# Table of crystals that contain zinc with their computed elastic constant C11, shear modulus, band gap and mean nearest-neighbour distance

For 6 crystals that contain zinc we calculated the elastic constant C11, shear modulus, band gap and mean nearest-neighbour distance with PBE+D4 in CP2K, and the table collects the results.

<table>
<tr><th>crystal</th><th>C11 (GPa)</th><th>shear modulus (GPa)</th><th>band gap (eV)</th><th>mean nearest-neighbour distance (Å)</th></tr>
<tr><td>ZnAu (CsCl type)</td><td>144.3</td><td>24.5</td><td>0.00</td><td>2.7229</td></tr>
<tr><td>ZnHgS2 (P-4m2)</td><td>100.3</td><td>21.1</td><td>0.52</td><td>2.4023</td></tr>
<tr><td>Zn3HgSe2S2 (P3m1)</td><td>94.1</td><td>23.6</td><td>0.73</td><td>2.4176</td></tr>
<tr><td>ZnSiN2 (R3m)</td><td>322.8</td><td>91.3</td><td>0.92</td><td>1.7799</td></tr>
<tr><td>MgZnSe2 (R3m)</td><td>84.3</td><td>19.0</td><td>1.54</td><td>2.4933</td></tr>
<tr><td>Zn2SeS (P-4m2)</td><td>118.5</td><td>30.0</td><td>1.58</td><td>2.3744</td></tr>
</table>

As a rough pattern, crystals with a higher elastic constant C11 also tend to have a higher shear modulus, though not every pair follows it. ZnAu and Zn2SeS go against the trend. ZnAu has the higher elastic constant C11 of the two (144.3 GPa versus 118.5 GPa), but its shear modulus of 24.5 GPa is lower than the 30.0 GPa we get for Zn2SeS. If you scan the elastic constant C11 column, the top value belongs to ZnSiN2 with 322.8 GPa and the bottom value to MgZnSe2 with 84.3 GPa. Group the crystals into those that contain selenium, 3 of them, and the others. The mean elastic constant C11 is 99.0 GPa for the first group and 189.1 GPa for the second. One thing to remember about PBE+D4 is that its band gaps are usually smaller than measured ones.